The table lists 10 crystals of space group P-3m1 with their elastic constant C11, elastic constant C44, mean nearest-neighbour distance and elastic constant C12. All values were calculated with PET-OMat-S in UPET.

| crystal | C11 (GPa) | C44 (GPa) | mean nearest-neighbour distance (Å) | C12 (GPa) |
|---|---|---|---|---|
| WMo3N4 | 592.7 | 211.41 | 2.1705 | 240 |
| Ti3MoGe2 | 236.3 | 36.77 | 2.6209 | 147 |
| Ta4V6SiSn | 259.3 | 77.59 | 2.6125 | 128 |
| AlIn2N3 | 326.9 | 100.66 | 2.2230 | 126 |
| Fe3Pd | 302.9 | 67.02 | 2.4984 | 117 |
| Mn2Fe | 274.7 | 62.13 | 2.5025 | 99 |
| HfTi3AlN3 | 350.7 | 132.10 | 2.2214 | 96 |
| TlIr2Pb2 | 120.3 | 30.42 | 2.8916 | 87 |
| Cu5AuSn6 | 104.2 | 36.20 | 2.6464 | 63 |
| KEuAu2As2 | 103.1 | 13.34 | 2.8500 | 54 |

Crystals with a larger mean nearest-neighbour distance mostly have a lower elastic constant C11. There are exceptions. Compare TlIr2Pb2 and Cu5AuSn6: mean nearest-neighbour distance 2.8916 Å and 2.6464 Å, elastic constant C11 120.3 GPa and 104.2 GPa. Here the crystal with the larger mean nearest-neighbour distance has the higher elastic constant C11, against the trend. The mean nearest-neighbour distance is largest for TlIr2Pb2 (2.8916 Å) and smallest for WMo3N4 (2.1705 Å).